Overview of density of states near the Fermi level, net spin moment per atom and degree of spin polarisation near the Fermi level in crystals that contain titanium

For this table we calculated the density of states near the Fermi level, net spin moment per atom and degree of spin polarisation near the Fermi level of 7 crystals that contain titanium, using RPBE as implemented in GPAW. Before these calculations, the crystal structures had been relaxed with PBEsol.

\begin{tabular}{lrrr}
\hline
crystal & DOS within 0.2 eV of the Fermi level (states/eV per atom) & net moment per atom (μB) & degree of spin polarisation (\%) \\
\hline
Ti2MnFeO6 (R3) & 0.4 & 0.9 & 78 \\
TiAlInP3 (P3m1) & 0.4 & 0.2 & 71 \\
ScTiSb2O6 (Pmm2) & 0.2 & 0.1 & 64 \\
Sr2TiVTe6 (P-3m1) & 0.8 & 0.1 & 40 \\
Ti3Ta2Co4Cu (P4mm) & 1.0 & 0.4 & 25 \\
TiSnPbC (P3m1) & 0.7 & 0.3 & 13 \\
Sr2TiCrTe6 (P-3m1) & 0.6 & 0.3 & 9 \\
\hline
\end{tabular}

Knowing the net spin moment per atom of a crystal here tells you little about its density of states near the Fermi level.